Minimum direct gap and mean nearest-neighbour distance for a set of crystals of space group P2/m

Given below are minimum direct gap and mean nearest-neighbour distance of 11 crystals of space group P2/m, as calculated with PBE+D3 using CP2K. No calculation was needed for the mean atomic mass, which follows directly from the formula.

```
crystal,mean atomic mass (u),minimum direct gap (eV),mean nearest-neighbour distance (Å)
LiGaH4O4,14.47,3.2,1.19
NaGaH4O4,16.07,2.9,1.21
GaAgH4O4,24.56,1.0,1.23
AlGaCu2O4,35.97,1.2,1.90
BaSrAs4O12,39.81,2.9,1.96
GeSn3O8,46.40,1.7,2.02
BaSrSb4O12,50.22,2.5,2.12
GeSn3S8,57.10,1.0,2.53
BaSrBi4O12,69.60,1.2,2.22
SnSeS,76.58,0.9,2.67
GeSn3Se8,88.38,0.2,2.69
```

The largest minimum direct gap is found for LiGaH4O4 (3.2 eV), the smallest for GeSn3Se8 (0.2 eV). Where the mean nearest-neighbour distance is larger, the minimum direct gap is usually smaller.

Compare BaSrSb4O12 (mean nearest-neighbour distance 2.12 Å, minimum direct gap 2.5 eV) with GaAgH4O4 (mean nearest-neighbour distance 1.23 Å, minimum direct gap 1.0 eV). BaSrSb4O12 has the larger mean nearest-neighbour distance, yet the larger minimum direct gap. Down one group of the periodic table, with all else fixed, the minimum direct gap decreases steadily: BaSrAs4O12 2.9 eV, BaSrSb4O12 2.5 eV, BaSrBi4O12 1.2 eV.